**Crystals that contain mercury: minimum optical phonon frequency, shear modulus and elastic constant C12**

Using MACE and MACE-MPA-0, we calculated the minimum optical phonon frequency, shear modulus and elastic constant C12 of 7 crystals that contain mercury, and the table that follows lists them for each crystal.

| crystal | structure | min. optical phonon at Γ (cm⁻¹) | shear modulus (GPa) | C12 (GPa) |
|---|---|---|---|---|
| LiHgO | P4/mmm | 84.45 | 30.4 | 5.0 |
| MgHgPb2As4 | I-4 | 24.34 | 9.2 | 38.4 |
| MgZnHgS3 | P3m1 | 35.86 | 20.2 | 40.2 |
| ZnHgS2 | P3m1 | 46.24 | 20.9 | 44.5 |
| Hg2SeS | R-3m | -111.89 | 18.2 | 47.8 |
| MnAl9HgMo | P-6m2 | -45.12 | 14.5 | 76.2 |
| HgPd3C | Pm-3m | -100.95 | 33.5 | 108.5 |

There is a general tendency in the table for the elastic constant C12 to decrease as the minimum optical phonon frequency increases. Contrary to this tendency, ZnHgS2 has a higher minimum optical phonon frequency than MgHgPb2As4 (46.24 cm⁻¹ against 24.34 cm⁻¹), while its elastic constant C12 is higher (44.5 GPa against 38.4 GPa). The elastic constant C12 ranges from 5.0 GPa for LiHgO up to 108.5 GPa for HgPd3C. The phonon table follows the common convention of printing imaginary frequencies as negative numbers. A structure with one or more of them is not stable in the form that was calculated.